Each of the 10 point defects in crystals that contain antimony in the table has its distance to the site's neighbours and substitution energy listed, as calculated with PET-OMAD-S in UPET.

\begin{tabular}{lrrrr}
\hline
crystal & crystal structure & defect & mean distance to neighbours (Å) & substitution energy (eV) \\
\hline
Na2LiSbO4 & P-6m2 & Zn-doped, −1\% biaxial strain in the (0001) plane, cell of 32 atoms & 1.96 & -0.614 \\
InSb & zinc blende & N-doped, cell of 32 atoms & 2.24 & 1.326 \\
Al3SbAs2 & Imm2 & Be-doped, cell of 30 atoms & 2.33 & 0.759 \\
Ga2SbAs & P3m1 & P-doped, cell of 36 atoms & 2.42 & -0.013 \\
AlGaSbP & R3m & Zn-doped, cell of 28 atoms & 2.48 & 0.437 \\
AuSb2 & Pa-3 & P-doped, cell of 24 atoms & 2.56 & 0.402 \\
AlGaIn2Sb4 & P3m1 & Zn-doped, −2.4\% biaxial strain in the (0001) plane, cell of 32 atoms & 2.59 & 0.109 \\
ScGe2SbSe5 & – & Sn-doped, sheet, cell of 36 atoms & 2.93 & -0.493 \\
Hf5Sb4 & P6\_3/mcm & W-doped, cell of 36 atoms & 3.16 & 2.357 \\
La5Sb3 & P6\_3/mcm & Ge-doped, cell of 32 atoms & 3.40 & 0.696 \\
\hline
\end{tabular}

The substitution energy ranges from -0.614 eV for Zn-doped Na2LiSbO4 up to 2.357 eV for W-doped Hf5Sb4. The distances to the site's neighbours do not follow the substitution energies in any recognisable pattern.

Defects are neutral throughout, and each energy is for atoms exchanged with the pure elements.